We ran PBE calculations in CP2K for 10 films that contain oxygen. The table shows the resulting mean nearest-neighbour distance and ionisation energy.

<table>
<tr><th>crystal</th><th>crystal structure</th><th>film</th><th>mean nearest-neighbour distance (Å)</th><th>ionisation energy (eV)</th></tr>
<tr><td>MgO(001)</td><td>rock salt</td><td>10.5 Å</td><td>2.133</td><td>5.0</td></tr>
<tr><td>GeSnO4(100)</td><td>Cmmm</td><td>12.9 Å</td><td>1.938</td><td>8.0</td></tr>
<tr><td>In2O3(0001)</td><td>R-3c</td><td>12.1 Å</td><td>2.124</td><td>6.4</td></tr>
<tr><td>GeO2(001)</td><td>P4_2/mnm</td><td>4.4 Å</td><td>1.807</td><td>7.1</td></tr>
<tr><td>TaAlO4(110)</td><td>C2/m</td><td>3.6 Å</td><td>1.847</td><td>7.3</td></tr>
<tr><td>CaMoO4(001)</td><td>–</td><td>8 Å, O at the surface</td><td>1.884</td><td>7.5</td></tr>
<tr><td>SiO2(0001)</td><td>P3_121</td><td>5.5 Å</td><td>1.582</td><td>8.5</td></tr>
<tr><td>TiO2(100)</td><td>Pbcn</td><td>6.8 Å</td><td>1.844</td><td>7.8</td></tr>
<tr><td>HfO2(010)</td><td>P2_1/c</td><td>7.8 Å</td><td>2.001</td><td>3.8</td></tr>
<tr><td>Ta2O5(010)</td><td>Cmmm</td><td>13.1 Å</td><td>1.928</td><td>5.6</td></tr>
</table>

The ionisation energy and the mean nearest-neighbour distance mostly run against each other: a higher ionisation energy usually means a smaller mean nearest-neighbour distance. Not all crystals follow this. GeSnO4(100) has a higher ionisation energy than GeO2(001), 8.0 eV against 7.1 eV. Its mean nearest-neighbour distance, 1.938 Å, is still larger than the 1.807 Å of GeO2(001).